## Table of elastic constant C11, lattice parameter c and longitudinal speed of sound for crystals of space group R-3c that contain selenium

The table lists the elastic constant C11, lattice parameter c and longitudinal speed of sound of 6 crystals of space group R-3c that contain selenium. All values were calculated with PET-OMAD-S in UPET.

```
crystal,C11 (GPa),c (Å),longitudinal speed of sound (km/s)
LuBSe3,100.1,20.350,3.8
Sc2Se3,98.9,18.362,4.8
In2Se3,97.4,18.520,3.8
Al2Se3,139.3,17.235,5.3
Ga2Se3,110.5,17.541,4.0
Y2Se3,90.4,19.191,4.3
```

In most pairs of crystals, the one with the larger lattice parameter c has the lower elastic constant C11. LuBSe3 and In2Se3 go against this. Although LuBSe3 has the larger lattice parameter c of the two (20.350 Å and 18.520 Å), its elastic constant C11 of 100.1 GPa is higher than the 97.4 GPa of In2Se3. Consider Al2Se3 139.3 GPa, Ga2Se3 110.5 GPa, In2Se3 97.4 GPa. Each step down the group brings a fall in the elastic constant C11. At one end of the elastic constant C11 column stands Al2Se3 with 139.3 GPa. At the other end stands Y2Se3 with 90.4 GPa.